Table of ionisation energy, mean nearest-neighbour distance and electron affinity for single layers that contain sulfur

This table summarises the ionisation energy, mean nearest-neighbour distance and electron affinity of 14 single layers that contain sulfur. Each value comes from a PBE calculation run in GPAW 26.7.0.

\begin{tabular}{lrrr}
\hline
crystal & ionisation energy (eV) & mean nearest-neighbour distance (Å) & electron affinity (eV) \\
\hline
Bi2Sb2Te3S3 & 5.42 & 2.804 & 4.751 \\
Ga3TeSeS & 5.68 & 2.460 & 3.999 \\
Bi6TeSe3S5 & 5.99 & 2.858 & 5.038 \\
ZrSn3SeS7 & 6.51 & 2.565 & 5.868 \\
SiGeSn2S8 & 6.47 & 2.416 & 5.690 \\
Al2GaSe2S & 5.92 & 2.405 & 3.810 \\
Zr2PtSnS8 & 6.41 & 2.481 & 5.457 \\
Sn2Se3S & 6.08 & 2.676 & 5.293 \\
Sb4Se5S & 5.73 & 2.611 & 4.718 \\
ZrPb3S8 & 6.61 & 2.647 & 6.525 \\
HfPtS4 & 6.14 & 2.455 & 5.228 \\
Pb2SO & 4.19 & 2.619 & 2.896 \\
NbMoS4 & 5.92 & 2.438 & 5.852 \\
GeSnS4 & 6.57 & 2.474 & 5.579 \\
\hline
\end{tabular}

As a rule, though not in every case, the electron affinity is larger where the ionisation energy is higher. For HfPtS4 and NbMoS4 the pattern is reversed: HfPtS4 has the higher ionisation energy (6.14 eV vs 5.92 eV) but the smaller electron affinity (5.228 eV vs 5.852 eV).